Table of minimum direct gap and volume per atom for crystals that contain mercury

Below are minimum direct gap and volume per atom of 13 crystals that contain mercury. All values were calculated in SIESTA 5.4.2 with LDA.

| crystal | structure | minimum direct gap (eV) | volume per atom (Å³) |
|---|---|---|---|
| CaHgO2 | R-3m | 2.85 | 16.200 |
| TiHgBi2O6 | P4mm | 2.04 | 14.413 |
| ZnHgI4 | P-4m2 | 1.61 | 35.946 |
| ZnHgPI | Pmm2 | 1.30 | 26.972 |
| Mg3HgSe2S2 | P3m1 | 1.23 | 24.870 |
| HgF2 | fluorite | 1.04 | 13.604 |
| HgPbSeS | P3m1 | 0.71 | 31.421 |
| BeHgS2 | P3m1 | 0.65 | 18.195 |
| ZnHg2PbTe4 | R3m | 0.52 | 34.642 |
| Hg2SnPb2S5 | R3m | 0.50 | 22.736 |
| Cd3Hg2S5 | I-4m2 | 0.43 | 24.386 |
| CdHgS2 | P-4m2 | 0.34 | 24.653 |
| Zn2CdHg3Te6 | Cm | 0.15 | 31.607 |

At 35.946 Å³, the volume per atom of ZnHgI4 is the largest volume per atom in the table. At 13.604 Å³, that of HgF2 is the smallest volume per atom. Across the table, volume per atom and minimum direct gap vary without a clear relation. The 4 crystals that contain zinc have a mean volume per atom of 32.292 Å³, the others one of 21.164 Å³.